The table below lists the volume per atom, density and formation energy of 11 crystals of space group Immm. All values were calculated with MACE-MPA-0 in MACE 0.3.16.

```
crystal   volume per atom (Å³)  density (g/cm³)  formation energy (eV/atom)
Mg3Zn2S5                  17.3              3.5                     −1.0503
RbO                       23.1              3.6                     −1.1302
SrMg2O3                   12.6              4.1                     −2.7949
TiSi3O8                    8.7              4.1                     −2.8318
ZrSi3O8                    9.3              4.5                     −2.7947
Si3SnO8                    9.2              5.0                     −2.4232
HfSi3O8                    9.2              5.9                     −2.8814
Ba2CuO3                   17.5              6.1                     −2.0690
In3SbTe2                  30.0              6.7                     −0.2304
Y3In2N5                   14.1              6.7                     −0.9391
Nb2PtSi2                  15.2              9.6                     −0.6983
```

The volume per atom and the formation energy tend to go together here. Where the volume per atom is larger, the formation energy is mostly higher as well. One exception is RbO. Its volume per atom is larger than that of Nb2PtSi2 (23.1 Å³ against 15.2 Å³), yet its formation energy is lower (−1.1302 eV/atom against −0.6983 eV/atom). Comparing Ba2CuO3 with Y3In2N5 gives one more exception: Ba2CuO3 has a larger volume per atom, 17.5 Å³ against 14.1 Å³, yet a lower formation energy, −2.0690 eV/atom against −0.9391 eV/atom.